The table gives volume per atom and density for 6 crystals of space group R-3m, calculated with PET-OMAD-S in UPET. The column of mean atomic mass needs no calculation, only the formula.

| crystal | mean atomic mass (u) | volume per atom (Å³) | density (g/cm³) |
|---|---|---|---|
| Si3Ge2 | 45.9 | 21.0 | 3.62 |
| SiGe3 | 61.5 | 22.0 | 4.64 |
| Ge3SnC4 | 48.1 | 13.3 | 6.01 |
| HfSnO4 | 60.2 | 10.8 | 9.27 |
| PbBi | 208.1 | 32.7 | 10.55 |
| TlBi | 206.7 | 29.9 | 11.49 |

The smallest volume per atom is that of HfSnO4, 10.8 Å³. The largest is that of PbBi, 32.7 Å³. The volume per atom and the mean atomic mass broadly rise together in this table. Si3Ge2 goes against this. Its volume per atom is larger than that of HfSnO4 (21.0 Å³ against 10.8 Å³), yet its mean atomic mass is lower (45.9 u against 60.2 u).